**Calculated maximum atomic spin moment and density of states near the Fermi level of crystals of space group Cm**

I calculated the maximum atomic spin moment and density of states near the Fermi level of 10 crystals of space group Cm with PBE+D3(BJ), using GPAW 26.7.0, and the values are collected below.

```
crystal    max. spin moment of an atom (μB)  DOS within 0.2 eV of the Fermi level (states/eV per atom)
ZrHfVTe6                               1.44                                                       0.59
VBiSe4                                 0.32                                                       0.55
V2SbAsS6                               1.75                                                       0.53
VFeTe2S2                               1.18                                                       0.50
NbCrS4                                 0.39                                                       0.50
VPtTe2Se2                              1.01                                                       0.47
VGaAs2I2                               0.71                                                       0.42
TiVSnS6                                0.75                                                       0.40
ScVAs2I2                               1.47                                                       0.31
VAlAs2I2                               0.77                                                       0.30
```

At the top of the range in density of states near the Fermi level is ZrHfVTe6 with 0.59 states/eV per atom, at the bottom VAlAs2I2 with 0.30 states/eV per atom. Knowing the maximum atomic spin moment of a crystal here says little about its density of states near the Fermi level. Averaged over the 3 crystals that contain iodine, the density of states near the Fermi level is 0.34 states/eV per atom, against 0.51 states/eV per atom for the rest.